## Summary: substitution energy, maximum gap near the Fermi level and distance to the site's neighbours of point defects in crystals that contain zinc

Using SIESTA 5.4.2 with WC, I calculated the substitution energy, maximum gap near the Fermi level and distance to the site's neighbours of 6 point defects in crystals that contain zinc, and these are the values.

| crystal | crystal structure | defect | substitution energy (eV) | max. gap near the Fermi level (eV) | mean distance to neighbours (Å) |
|---|---|---|---|---|---|
| ZnCd2HgSe3S | Pm | As-doped, cell of 32 atoms | 1.53 | 0.333 | 2.52 |
| Zn4SeS3 | P3m1 | Cl-doped, cell of 32 atoms | 1.93 | 1.655 | 2.51 |
| MgZnO2 | R-3m | Cl-doped, +2.4% biaxial strain in the (0001) plane, cell of 28 atoms | 4.78 | 2.405 | 2.42 |
| Zn4Cd2SeS5 | P3m1 | Cu-doped, cell of 36 atoms | 0.86 | 0.717 | 2.35 |
| Zn2CdS3 | P3m1 | Al-doped, cell of 24 atoms | 0.17 | 1.817 | 2.30 |
| Li2ZnSnS4 | I-4 | Ga-doped, cell of 32 atoms | 0.64 | 2.064 | 2.30 |

Broadly, the substitution energy rises with the distance to the site's neighbours across the table, though not in every case. Compared with Cl-doped MgZnO2, As-doped ZnCd2HgSe3S has a larger distance to the site's neighbours (2.52 Å against 2.42 Å) and still a substitution energy that is lower (1.53 eV against 4.78 eV).